We calculate the density, mean nearest-neighbour distance and density of states near the Fermi level of 14 crystals of space group Pm-3m with PBEsol, using VASP, and collect the results in the table below.

| crystal | density (g/cm³) | mean nearest-neighbour distance (Å) | DOS within 0.2 eV of the Fermi level (states/eV per atom) |
|---|---|---|---|
| YPt3B | 14.46 | 2.320 | 0.6 |
| Ta3AlC | 12.56 | 2.303 | 1.3 |
| Hf3VC4 | 11.52 | 2.253 | 0.3 |
| Yb3SnO | 10.74 | 2.522 | 0.0 |
| CdNi3N | 9.14 | 2.059 | 0.7 |
| ScRh3B | 8.96 | 2.205 | 0.6 |
| Cd3PdN | 8.65 | 2.407 | 0.4 |
| GaNi3C | 8.21 | 2.022 | 0.4 |
| Pr3InO | 8.15 | 2.616 | 5.1 |
| Zr3NbN4 | 7.65 | 2.255 | 0.4 |
| Zr3CrN4 | 7.03 | 2.242 | 0.3 |
| Cr3AlN | 6.04 | 2.048 | 1.1 |
| LuSc3N | 5.69 | 2.467 | 1.6 |
| Ca3AuN | 5.06 | 2.583 | 0.5 |

YPt3B has the highest density in the table, 14.46 g/cm³, and Ca3AuN has the lowest, 5.06 g/cm³. This set of crystals shows no clear link between density and density of states near the Fermi level. If you average the density over the 7 crystals that contain nitrogen, you get 7.04 g/cm³. For the remaining crystals you get 10.66 g/cm³. A similar density does not guarantee a similar density of states near the Fermi level: GaNi3C and Pr3InO have 8.21 g/cm³ and 8.15 g/cm³, but 0.4 states/eV per atom and 5.1 states/eV per atom.